The band gaps of 19 crystals that contain oxygen were computed at the DD-PBE0 level with VASP. The table below gives the results. Before these calculations, the structures were relaxed with PBEsol. Unlike the other columns, the mean atomic mass came from the formula rather than from the calculations.

```json
[
  {"crystal": "Ba2BiAsO6 (Fm-3m)", "band gap (eV)": 2.7, "mean atomic mass (u)": 65},
  {"crystal": "Ba2TiPbO6 (Fm-3m)", "band gap (eV)": 3.0, "mean atomic mass (u)": 63},
  {"crystal": "Ba2NiPtO6 (P3m1)", "band gap (eV)": 2.4, "mean atomic mass (u)": 62},
  {"crystal": "Ba2BiPO6 (Fm-3m)", "band gap (eV)": 4.3, "mean atomic mass (u)": 61},
  {"crystal": "Ba2TiSnO6 (Fm-3m)", "band gap (eV)": 4.8, "mean atomic mass (u)": 54},
  {"crystal": "Sr2NiPtO6 (P-3m1)", "band gap (eV)": 2.4, "mean atomic mass (u)": 53},
  {"crystal": "Ca2NiPtO6 (P-3m1)", "band gap (eV)": 2.5, "mean atomic mass (u)": 43},
  {"crystal": "NiO (R-3m)", "band gap (eV)": 1.6, "mean atomic mass (u)": 37},
  {"crystal": "KNbO3 (R3m)", "band gap (eV)": 3.6, "mean atomic mass (u)": 36},
  {"crystal": "VZnO3 (Cmcm)", "band gap (eV)": 4.1, "mean atomic mass (u)": 33},
  {"crystal": "KLiNb2O6 (R3)", "band gap (eV)": 4.3, "mean atomic mass (u)": 33},
  {"crystal": "Si3SnO8 (Cmmm)", "band gap (eV)": 6.3, "mean atomic mass (u)": 28},
  {"crystal": "ZrSi3O8 (Cmmm)", "band gap (eV)": 5.5, "mean atomic mass (u)": 25},
  {"crystal": "Si3GeO8 (Cmmm)", "band gap (eV)": 7.0, "mean atomic mass (u)": 24},
  {"crystal": "TiSi3O8 (Cmmm)", "band gap (eV)": 4.0, "mean atomic mass (u)": 22},
  {"crystal": "SiO2 (fluorite)", "band gap (eV)": 4.1, "mean atomic mass (u)": 20},
  {"crystal": "SiO2 (I-42d)", "band gap (eV)": 10.4, "mean atomic mass (u)": 20},
  {"crystal": "SiO2 (P3_221)", "band gap (eV)": 10.0, "mean atomic mass (u)": 20},
  {"crystal": "SiO2 (P4_12_12)", "band gap (eV)": 10.2, "mean atomic mass (u)": 20}
]
```

- The largest band gap in the table belonged to SiO2 (I-42d) (10.4 eV), the smallest to NiO (1.6 eV).
- The band gap mostly fell as the mean atomic mass rose across the table.
- An exception appeared between Si3SnO8 and SiO2 (fluorite). The mean atomic mass was 28 u for Si3SnO8 and 20 u for SiO2 (fluorite), but the band gap was 6.3 eV and 4.1 eV, so the band gap of Si3SnO8 was larger.
- The mean band gap was 7.2 eV for the 8 crystals that contain silicon and 3.2 eV for all other entries.

Calculations of this kind left open whether all these crystals can be made. Several of them are known only as computed structures.